Maximum gap near the Fermi level, defect formation energy, maximum shift of a host atom and outward shift of the neighbours of point defects in crystals that contain aluminium

The table below lists the maximum gap near the Fermi level, defect formation energy, maximum shift of a host atom and outward shift of the neighbours of 8 point defects in crystals that contain aluminium, which I calculated with PBEsol in VASP 6.6.1.

```json
[
  {"crystal": "Al2GaSb2As", "crystal structure": "Imm2", "defect": "Ga-on-Sb antisite, cell of 30 atoms", "max. gap near the Fermi level (eV)": 0.206, "defect formation energy (eV)": 1.753, "max. shift of a host atom (Å)": 0.3, "mean outward shift of neighbours (Å)": -0.153},
  {"crystal": "Al2GaIn2N5", "crystal structure": "R3m", "defect": "Al-on-In antisite (site 1 of 2), cell of 30 atoms", "max. gap near the Fermi level (eV)": 0.790, "defect formation energy (eV)": -3.317, "max. shift of a host atom (Å)": 0.2, "mean outward shift of neighbours (Å)": -0.200},
  {"crystal": "LiAl4Cu3O8", "crystal structure": "C2", "defect": "O vacancy (site 1 of 4), cell of 31 atoms", "max. gap near the Fermi level (eV)": 1.573, "defect formation energy (eV)": 4.174, "max. shift of a host atom (Å)": 0.8, "mean outward shift of neighbours (Å)": -0.196},
  {"crystal": "AlGa2N3", "crystal structure": "Cmc2_1", "defect": "Al-on-Ga antisite (site 2 of 2), cell of 24 atoms", "max. gap near the Fermi level (eV)": 2.705, "defect formation energy (eV)": -1.761, "max. shift of a host atom (Å)": 0.0, "mean outward shift of neighbours (Å)": -0.042},
  {"crystal": "MgAlInO4", "crystal structure": "Imma", "defect": "Al-on-In antisite, cell of 28 atoms", "max. gap near the Fermi level (eV)": 2.798, "defect formation energy (eV)": -3.957, "max. shift of a host atom (Å)": 0.2, "mean outward shift of neighbours (Å)": -0.188},
  {"crystal": "ScAlIn2O6", "crystal structure": "R3", "defect": "Sc-on-In antisite (site 1 of 2), cell of 40 atoms", "max. gap near the Fermi level (eV)": 3.010, "defect formation energy (eV)": -4.827, "max. shift of a host atom (Å)": 0.1, "mean outward shift of neighbours (Å)": -0.046},
  {"crystal": "Sc2AlGaO6", "crystal structure": "R3", "defect": "Al-on-Ga antisite, cell of 40 atoms", "max. gap near the Fermi level (eV)": 4.361, "defect formation energy (eV)": -2.840, "max. shift of a host atom (Å)": 0.1, "mean outward shift of neighbours (Å)": -0.057},
  {"crystal": "MgAl2O4", "crystal structure": "Imma", "defect": "Mg-on-Al antisite (4-fold site), cell of 28 atoms", "max. gap near the Fermi level (eV)": 4.823, "defect formation energy (eV)": 3.613, "max. shift of a host atom (Å)": 0.1, "mean outward shift of neighbours (Å)": 0.116}
]
```

The O vacancy in LiAl4Cu3O8 had the largest maximum shift of a host atom in the table (0.8 Å), and the Al-on-Ga antisite in AlGa2N3 had the smallest maximum shift of a host atom (0.0 Å). The outward shift of the neighbours and the maximum shift of a host atom tended to move in opposite directions: where the outward shift of the neighbours was larger, the maximum shift of a host atom was mostly smaller. One exception was the Ga-on-Sb antisite in Al2GaSb2As: its outward shift of the neighbours was larger than that of the Al-on-In antisite in Al2GaIn2N5 (−0.153 Å against −0.200 Å), yet its maximum shift of a host atom was larger (0.3 Å against 0.2 Å).